The table below collects the Poisson's ratio, minimum optical phonon frequency and band gap of 8 crystals that contain sodium, all of which were calculated at the PBEsol level with Quantum ESPRESSO 7.5.

| crystal | Poisson's ratio | min. optical phonon at Γ (cm⁻¹) | band gap (eV) |
|---|---|---|---|
| NaBO2 (I-42d) | 0.25 | 158 | 6.21 |
| NaLi2As (Heusler) | 0.20 | 156 | 1.06 |
| Na3AgO (Pm-3m) | 0.24 | 87 | 0.30 |
| Cs2NaInF6 (Fm-3m) | 0.27 | 70 | 5.57 |
| NaLiCl2 (P4/mmm) | 0.25 | 42 | 5.43 |
| Na3CaYSe4 (P-43m) | 0.37 | 35 | 2.47 |
| Na3CaYTe4 (P-43m) | 0.40 | 13 | 2.16 |
| NaHO (P2_1/m) | 0.29 | −362 | 2.97 |

The highest minimum optical phonon frequency in the set belongs to NaBO2 (158 cm⁻¹), and the lowest to NaHO (−362 cm⁻¹). In most of these crystals a higher Poisson's ratio is matched by a lower minimum optical phonon frequency, although this holds as a tendency rather than a rule. A counterexample is provided by NaBO2, whose Poisson's ratio is higher than that of Na3AgO (0.25 against 0.24) while its minimum optical phonon frequency is higher (158 cm⁻¹ against 87 cm⁻¹). Band gaps obtained with PBEsol generally fall below the measured values. Following common practice, imaginary phonon frequencies are listed as negative numbers in the table, so any negative entry signals that the structure, as given, is not stable. These calculations leave open whether each of the crystals can be made, and several of them have so far existed only on paper.